The values in the table were not taken from experiment but calculated with PBEsol+SOC in VASP: they gave the density of states near the Fermi level and net spin moment per atom of 6 crystals that contain indium. The calculations started from structures that had been relaxed with PBEsol.

| crystal | structure | DOS within 0.2 eV of the Fermi level (states/eV per atom) | net moment per atom (μB) |
|---|---|---|---|
| In2Fe4Co | R-3m | 0.7 | 1.436 |
| MnInPd2 | Heusler | 0.5 | 1.049 |
| InCo2 | C2/m | 1.1 | 0.935 |
| Co3InN | Pm-3m | 0.7 | 0.497 |
| InNi3 | P6_3/mmc | 1.1 | 0.116 |
| BaMn2In2 | I4/mmm | 1.1 | 0.000 |

Of all entries, In2Fe4Co had the largest net spin moment per atom (1.436 μB) and BaMn2In2 the smallest net spin moment per atom (0.000 μB). As a rule, though not without exceptions, the crystals with the higher density of states near the Fermi level were those with the smaller net spin moment per atom. One exception was In2Fe4Co. Its density of states near the Fermi level of 0.7 states/eV per atom was higher than the 0.5 states/eV per atom of MnInPd2, but its net spin moment per atom of 1.436 μB was larger than the 1.049 μB of MnInPd2. For the 3 entries that contain cobalt, the mean net spin moment per atom came to 0.956 μB, whereas the other entries gave 0.388 μB.